Crystals that contain bismuth: density, volume per atom and formation energy

Listed below are 12 crystals that contain bismuth. Their density, volume per atom and formation energy were calculated in SIESTA 5.4.2 with WC.

<table>
<tr><th>crystal</th><th>structure</th><th>density (g/cm³)</th><th>volume per atom (Å³)</th><th>formation energy (eV/atom)</th></tr>
<tr><td>AlBiO3</td><td>R-3c</td><td>8.702</td><td>10.837</td><td>-2.2100</td></tr>
<tr><td>AlBiO3</td><td>R3c</td><td>8.593</td><td>10.974</td><td>-2.3163</td></tr>
<tr><td>TiFeRuBiO6</td><td>R3</td><td>7.368</td><td>11.489</td><td>-1.6335</td></tr>
<tr><td>ScGaBi2O6</td><td>R3</td><td>8.123</td><td>12.851</td><td>-2.0149</td></tr>
<tr><td>InCu4Bi</td><td>F-43m</td><td>10.214</td><td>15.661</td><td>0.0910</td></tr>
<tr><td>LiCu4Bi2P</td><td>P4/mmm</td><td>7.153</td><td>20.606</td><td>0.1120</td></tr>
<tr><td>CuHg2Bi</td><td>Heusler</td><td>13.147</td><td>21.273</td><td>0.2819</td></tr>
<tr><td>GaGeBiSe4</td><td>I-4m2</td><td>6.375</td><td>24.827</td><td>-0.2280</td></tr>
<tr><td>BiSbSe3</td><td>C2</td><td>7.054</td><td>26.726</td><td>-0.2563</td></tr>
<tr><td>Ba6AgBiN2</td><td>P-6m2</td><td>6.002</td><td>32.338</td><td>-0.7720</td></tr>
<tr><td>Cs2CuBiBr6</td><td>P4/mmm</td><td>4.940</td><td>34.208</td><td>-1.2747</td></tr>
<tr><td>K2ZnCdBi2</td><td>P-6m2</td><td>5.449</td><td>34.233</td><td>-0.2284</td></tr>
</table>

The largest volume per atom belongs to K2ZnCdBi2 at 34.233 Å³, the smallest volume per atom to AlBiO3 (R-3c) at 10.837 Å³. Crystals with a larger volume per atom mostly have a lower density. For CuHg2Bi the volume per atom is larger than for TiFeRuBiO6 (21.273 Å³, 11.489 Å³), but the density is higher (13.147 g/cm³, 7.368 g/cm³). CuHg2Bi takes up more volume per atom than TiFeRuBiO6 yet is denser. The reason is the mean atomic mass, 168.4 u against 51.0 u. 4 crystals contain oxygen. Their mean volume per atom is 11.538 Å³, that of the others 26.234 Å³.